Table 1 lists the density and volume per atom of 13 crystals that contain oxygen. I calculated all values with SevenNet-l3i5 in SevenNet.

<table>
<tr><th>crystal</th><th>structure</th><th>density (g/cm³)</th><th>volume per atom (Å³)</th></tr>
<tr><td>Sc2SnPbO6</td><td>Pmm2</td><td>5.30</td><td>16.0</td></tr>
<tr><td>Sr2NbBiO6</td><td>P4/mmm</td><td>6.09</td><td>15.6</td></tr>
<tr><td>Ba2CaHf3O9</td><td>Amm2</td><td>7.57</td><td>14.5</td></tr>
<tr><td>SrHfO3</td><td>cubic perovskite</td><td>7.35</td><td>14.2</td></tr>
<tr><td>LaYHf2O7</td><td>Imma</td><td>7.62</td><td>13.8</td></tr>
<tr><td>SrNbO3</td><td>Imma</td><td>5.59</td><td>13.6</td></tr>
<tr><td>BaSr3Mn4O12</td><td>P-6m2</td><td>5.33</td><td>12.6</td></tr>
<tr><td>Sc2TiSiO7</td><td>Cm</td><td>3.33</td><td>12.6</td></tr>
<tr><td>VZn2AsO7</td><td>C2/m</td><td>4.43</td><td>12.6</td></tr>
<tr><td>Hf3SnO8</td><td>Pmm2</td><td>9.40</td><td>11.5</td></tr>
<tr><td>Ru3WO8</td><td>Immm</td><td>7.60</td><td>11.2</td></tr>
<tr><td>MgAlGa3CdO8</td><td>R3m</td><td>5.33</td><td>11.1</td></tr>
<tr><td>SiGeO4</td><td>P-42_1m</td><td>5.18</td><td>8.8</td></tr>
</table>

Across this set, the density does not follow the volume per atom in any clear way. Density follows directly from two quantities, the mean atomic mass and the volume per atom. Taking their ratio in u/Å³ and multiplying by 1.6605 converts it to g/cm³.